**A comparison of elastic constant C12 and maximum zone-centre phonon frequency without LO shift for crystals of the Cu3Au type**

The 10 crystals of the Cu3Au type in the table below are compared by their elastic constant C12 and maximum zone-centre phonon frequency without LO shift, which were computed with SIESTA at the PBE level.

```
crystal  C12 (GPa)  max. phonon at Γ, no LO shift (cm⁻¹)
HfAg3        101.9                                   139
InAg3         78.0                                   150
CuAu3        123.3                                   172
CdPt3        170.0                                   184
NiAg3        105.0                                   189
ZrIr3        217.1                                   206
Ir3Si        242.4                                   215
TiZn3         91.3                                   260
Fe3Pd        168.6                                   293
Al3Co         94.1                                   405
```

There is no clear link between the elastic constant C12 and the maximum zone-centre phonon frequency without LO shift in the data collected here. Among the 3 crystals that contain silver, the elastic constant C12 averages 95.0 GPa, whereas the other crystals average 158.1 GPa. The elastic constant C12 ranges from 78.0 GPa for InAg3, which has the lowest elastic constant C12, up to 242.4 GPa for Ir3Si, which has the highest elastic constant C12.